**Table of mean nearest-neighbour distance, lattice parameter b and density for crystals of space group Pmma that contain germanium**

We computed the mean nearest-neighbour distance, lattice parameter b and density of 8 crystals of space group Pmma that contain germanium at the PBE level in the unnamed plane-wave code, and the table gathers the values. The mean atomic mass in the table is not a calculated quantity. It follows directly from the chemical formula.

```
crystal,mean nearest-neighbour distance (Å),b (Å),mean atomic mass (u),density (g/cm³)
ZnCdGeO4,1.97,3.145,44.92,6.130
Co2CuGe2,2.41,3.875,65.33,8.366
SiGe,2.42,3.962,50.36,3.800
Ni2CuGe2,2.45,3.888,65.24,8.123
Pt2SiGe,2.50,4.981,122.72,13.028
GeSn,2.64,4.402,95.67,5.273
HfTiSiGe,2.70,3.811,81.77,7.992
ZrHfSiGe,2.74,3.945,92.61,8.249
```

On the whole, the lattice parameter b rises with the mean atomic mass. One exception is given by HfTiSiGe and SiGe: the mean atomic mass is higher for HfTiSiGe (81.77 u) than for SiGe (50.36 u), while the lattice parameter b is smaller for HfTiSiGe (3.811 Å) than for SiGe (3.962 Å). The lattice parameter b ranges from 3.145 Å for ZnCdGeO4 to 4.981 Å for Pt2SiGe.